**Calculated band gap and mean nearest-neighbour distance of crystals that contain phosphorus**

The data cover 11 crystals that contain phosphorus. Their band gap and mean nearest-neighbour distance were computed in VASP 6.6.1 at the r2SCAN level. The mean atomic mass is not a result of the calculations. It follows from the formula.

| crystal | structure | mean atomic mass (u) | band gap (eV) | mean nearest-neighbour distance (Å) |
|---|---|---|---|---|
| CdP2 | P4_32_12 | 58.1 | 1.68 | 2.294 |
| Cd2SiGeP4 | I-4 | 56.2 | 1.62 | 2.342 |
| InSnPS6 | R3 | 50.8 | 1.00 | 2.324 |
| GaInBP3 | Imm2 | 48.0 | 0.65 | 2.243 |
| B5SbAs2P2 | R3m | 38.8 | 0.58 | 2.021 |
| ZnIn2SnP4 | Amm2 | 67.2 | 0.25 | 2.456 |
| CaYPS | P4/mmm | 48.0 | 0.23 | 2.838 |
| GaIn2B2P5 | R3m | 47.6 | 0.19 | 2.174 |
| In4Sb2AsP | Pm | 101.1 | 0.00 | 2.655 |
| TaVP2 | C2 | 73.5 | 0.00 | 2.425 |
| Ga6PN5 | P3m1 | 43.3 | 0.00 | 1.982 |

The mean atomic mass mostly rises with the mean nearest-neighbour distance. Crystals with a larger mean nearest-neighbour distance usually show a higher mean atomic mass. Against the trend, the mean atomic mass of CaYPS is lower than that of CdP2, at 48.0 u against 58.1 u. This holds although the mean nearest-neighbour distance of CaYPS is larger, at 2.838 Å against 2.294 Å. Among these crystals, the mean nearest-neighbour distance is largest for CaYPS (2.838 Å). It is smallest for Ga6PN5 (1.982 Å).